# Elastic constant C13, longitudinal speed of sound, Young's modulus and elastic constant C44 of crystals of space group P6_3mc

The values in the table are computed ones: the elastic constant C13, longitudinal speed of sound, Young's modulus and elastic constant C44 of 8 crystals of space group P6_3mc, from PET-OMat-S runs in UPET.

| crystal | C13 (GPa) | longitudinal speed of sound (km/s) | Young's modulus (GPa) | C44 (GPa) |
|---|---|---|---|---|
| AlGaInSb3 | 20 | 3.849 | 58.7 | 20 |
| Ga2InSb3 | 18 | 3.635 | 57.1 | 19 |
| ZrTaAlC | 86 | 5.875 | 244.9 | 107 |
| Ga4SbAs3 | 19 | 4.337 | 83.2 | 28 |
| CdPbSe2 | 17 | 2.497 | 18.8 | 3 |
| TaNiGe | 114 | 4.950 | 218.8 | 87 |
| ScAlAu | 65 | 4.360 | 116.9 | 42 |
| VGaC2 | 93 | 6.714 | 134.8 | 34 |

- A higher elastic constant C44 is usually found in the crystals with a higher Young's modulus, although not in every case.
- Compare VGaC2 with ScAlAu. Although VGaC2 has a higher Young's modulus (134.8 GPa versus 116.9 GPa), its elastic constant C44 is lower (34 GPa versus 42 GPa).
- ZrTaAlC has the highest elastic constant C44 in the table, at 107 GPa, and CdPbSe2 has the lowest elastic constant C44, at 3 GPa.